Below are the Debye temperature and Poisson's ratio for 10 crystals that contain ruthenium, calculated with PBE as implemented in VASP. The mean atomic mass in the table is not a calculated result but follows directly from the formula.

| crystal | structure | elastic Debye temperature (K) | mean atomic mass (u) | Poisson's ratio |
|---|---|---|---|---|
| Sc4Al3Ru | Im-3m | 462.78 | 45.23 | 0.253 |
| BaCaRu2O6 | Fm-3m | 502.45 | 47.55 | 0.289 |
| NiRuSi2 | Pmn2_1 | 566.39 | 53.98 | 0.259 |
| Sc3Cu2Ru | P-3m1 | 353.36 | 60.50 | 0.316 |
| Al3Rh2Ru | P-3m1 | 533.36 | 64.64 | 0.256 |
| Zr3Ru2WSi3 | Amm2 | 465.53 | 82.66 | 0.263 |
| TiRuTe | half-Heusler | 324.79 | 92.18 | 0.336 |
| NbRu3 | Cu3Au type | 462.38 | 99.03 | 0.293 |
| FeRu2Bi | Heusler | 292.90 | 116.74 | 0.344 |
| YRuBi | half-Heusler | 221.99 | 132.99 | 0.334 |

Crystals with a higher Poisson's ratio tend to have a lower Debye temperature, though the trend is not strict. The trend breaks for BaCaRu2O6 relative to Sc4Al3Ru, where a higher Poisson's ratio (0.289 rather than 0.253) comes with a Debye temperature that is higher, namely 502.45 K rather than 462.78 K. The Poisson's ratio spans from 0.253 for Sc4Al3Ru up to 0.344 for FeRu2Bi.